This page collects the densities of states near the Fermi level of 9 crystals that contain cobalt, as calculated with r2SCAN in VASP. The crystal structures were relaxed beforehand with PBEsol. The mean atomic mass was worked out from the formula of each crystal, not from the calculations.

```
crystal	structure	DOS within 0.2 eV of the Fermi level (states/eV per atom)	mean atomic mass (u)
Co2RhIr	R-3m	1.09	103
Co5NiRu2	P4/mmm	1.07	69
Co3PdPt2	P3m1	0.83	112
Nb2Co5Ir	Amm2	0.79	84
MnCoNi3Pt3	P4mm	0.60	109
Co3RuSi3Ge	R3	0.41	54
Al4CoNiPt2	P4/mmm	0.39	77
CaCoNiP2	I-4m2	0.37	44
CoNiSi4	P4/mmm	0.17	38
```

Broadly speaking, crystals whose density of states near the Fermi level is higher mostly have a higher mean atomic mass too. This does not hold for Co5NiRu2 and MnCoNi3Pt3. The density of states near the Fermi level of Co5NiRu2 is higher (1.07 states/eV per atom against 0.60 states/eV per atom), but its mean atomic mass of 69 u is lower than the 109 u of MnCoNi3Pt3. Another counter-example: although Co2RhIr has a higher density of states near the Fermi level than Co3PdPt2 (1.09 states/eV per atom and 0.83 states/eV per atom respectively), its mean atomic mass is lower, at 103 u compared with 112 u. In this set, CoNiSi4 has the lowest density of states near the Fermi level, at 0.17 states/eV per atom, and Co2RhIr the highest density of states near the Fermi level, at 1.09 states/eV per atom.